Calculations with HSE06@PBE in GPAW yield the band gaps of the 9 crystals of space group Cmm2 in the table. All structures had already been relaxed with r2SCAN. The calculations here used those structures. Do not count the mean atomic mass among the results. You can work it out from the formula.

| crystal | band gap (eV) | mean atomic mass (u) |
|---|---|---|
| Zn2CdSnTe2Se2 | 0.9 | 97 |
| Zn2BeCdTe2Se2 | 2.0 | 83 |
| Sr2Ca2As2O | 2.1 | 60 |
| Mg2BiSb3O12 | 2.3 | 45 |
| Hf2TaIrO8 | 2.4 | 72 |
| Mg2Sb3AsO12 | 3.0 | 38 |
| Mg3Zn2BeCd2S8 | 3.4 | 43 |
| ZrGeSn2O8 | 3.6 | 44 |
| Si2GeSnO8 | 4.5 | 31 |

The band gap and the mean atomic mass tend to move in opposite directions in this table. A crystal with a larger band gap will most often have a lower mean atomic mass. A few may break the pattern. Not every pair follows the trend. For ZrGeSn2O8 the band gap is 3.6 eV and the mean atomic mass is 44 u. For Mg2Sb3AsO12 they are 3.0 eV and 38 u. So ZrGeSn2O8 has the larger band gap, but its mean atomic mass is higher. In this set, Si2GeSnO8 has the largest band gap: 4.5 eV. Zn2CdSnTe2Se2 lies at the other end, with 0.9 eV.